### Point defects in crystals that contain carbon: maximum shift of a host atom and density of states near the Fermi level

The table covers 13 point defects in crystals that contain carbon. Each row gives the maximum shift of a host atom and density of states near the Fermi level as calculated with r2SCAN in VASP.

```
crystal    crystal structure                                               defect  max. shift of a host atom (Å)  DOS within 0.4 eV of the Fermi level (states/eV per atom)
V2AlC               P6_3/mmc                   Al-on-V antisite, cell of 32 atoms                          0.043                                                      0.498
Ta8C5                   R-3m            C vacancy (site 3 of 3), cell of 25 atoms                          0.058                                                      0.475
Ti2AlC              P6_3/mmc                         Al vacancy, cell of 31 atoms                          0.033                                                      0.461
TiAlWC                 P-6m2                   W-on-Ti antisite, cell of 32 atoms                          0.021                                                      0.444
Zr2HfAlC4               Pmmm                  Al-on-Hf antisite, cell of 32 atoms                          0.025                                                      0.408
Zr4WC5                  R-3m           Zr vacancy (site 2 of 2), cell of 29 atoms                          0.138                                                      0.380
TaSiC2                   R3m                   C-on-Si antisite, cell of 28 atoms                          0.355                                                      0.344
NbSiC2                   R3m  C vacancy (next to 3 Nb and 1 Si), cell of 27 atoms                          0.477                                                      0.338
Hf2InC              P6_3/mmc                          C vacancy, cell of 31 atoms                          0.073                                                      0.318
HfTiCN                   R3m                     O interstitial, cell of 29 atoms                          0.305                                                      0.232
SiGe2C                  P3m1                          C vacancy, cell of 35 atoms                          1.546                                                      0.143
Si5C3                     Cm     C-on-Si antisite (next to 3 C), cell of 32 atoms                          0.261                                                      0.105
SnGeSiC               P6_3mc                  Sn-on-Si antisite, cell of 32 atoms                          0.198                                                      0.068
```

The density of states near the Fermi level and the maximum shift of a host atom tend to move in opposite directions in this table. The trend breaks for the C vacancy in NbSiC2 and the Sn-on-Si antisite in SnGeSiC. Although the C vacancy in NbSiC2 has the higher density of states near the Fermi level of the two (0.338 states/eV per atom and 0.068 states/eV per atom), its maximum shift of a host atom is larger, at 0.477 Å against 0.198 Å. The same happens with the Al-on-V antisite in V2AlC and the W-on-Ti antisite in TiAlWC. Although the Al-on-V antisite in V2AlC has the higher density of states near the Fermi level, 0.498 states/eV per atom against 0.444 states/eV per atom, its maximum shift of a host atom of 0.043 Å is larger than that of the W-on-Ti antisite in TiAlWC, which is 0.021 Å. Of all entries, the Al-on-V antisite in V2AlC has the highest density of states near the Fermi level (0.498 states/eV per atom), while the density of states near the Fermi level of the Sn-on-Si antisite in SnGeSiC is lowest (0.068 states/eV per atom).